Net spin moments per atom of crystals that contain nickel

Here we give the net spin moments per atom of 9 crystals that contain nickel. The values come from rev-vdW-DF2 calculations in VASP. Note one point about the mean atomic mass. It is taken from the formula, not calculated.

```
crystal     structure  mean atomic mass (u)  net moment per atom (μB)
NiH12N6O4        C2/m                  9.51                      0.09
NiCl2O8           R-3                 23.42                      0.18
MnNiS2            R3m                 44.44                      0.58
VNiBr2N2        P-6m2                 49.58                      0.38
FeNi3      Cu3Au type                 57.98                      1.17
NiBrCl            R3m                 58.02                      0.67
CoNi           P4/mmm                 58.81                      1.13
MnNiSe2           R3m                 67.89                      0.80
MnNiTe2           R3m                 92.21                      0.84
```

The net spin moment per atom is largest for FeNi3 (1.17 μB) and smallest for NiH12N6O4 (0.09 μB). Crystals with a higher mean atomic mass mostly have a larger net spin moment per atom as well. There are exceptions. Among the departures from this tendency is MnNiSe2. Its mean atomic mass of 67.89 u exceeds the 57.98 u of FeNi3, whereas its net spin moment per atom (0.80 μB) is smaller than the 1.17 μB found for FeNi3. In the series MnNiS2 0.58 μB, MnNiSe2 0.80 μB, MnNiTe2 0.84 μB, one element moves down its group. The net spin moment per atom rises at each step. Compare NiBrCl with CoNi. Their mean atomic mass is close, 58.02 u and 58.81 u. But the net spin moment per atom is 0.67 μB for NiBrCl and 1.13 μB for CoNi.